# Crystals of space group Pmna: band gaps

This table covers 7 crystals of space group Pmna. Its columns hold the band gaps, which we obtain from PBE calculations in GPAW 26.7.0. We obtain the mean atomic mass from the formula alone, not from the calculations.

| crystal | mean atomic mass (u) | band gap (eV) |
|---|---|---|
| HgPdO2 | 84.8 | 0.154 |
| SiGeSn | 73.1 | 0.000 |
| CdPdO2 | 62.7 | 0.824 |
| ZnPdO2 | 50.9 | 0.924 |
| SiGe | 50.4 | 0.464 |
| Sr2ZrSnO6 | 48.1 | 2.569 |
| MgPdO2 | 40.7 | 0.887 |

Crystals with a larger band gap mostly have a lower mean atomic mass. HgPdO2 and SiGeSn break the tendency. The band gap is larger for HgPdO2 (0.154 eV, against 0.000 eV), while the mean atomic mass is higher for HgPdO2 (84.8 u, against 73.1 u). Down the group, the band gap goes down steadily: ZnPdO2 0.924 eV, CdPdO2 0.824 eV, HgPdO2 0.154 eV. We find the largest band gap for Sr2ZrSnO6, at 2.569 eV, and the smallest band gap for SiGeSn, at 0.000 eV.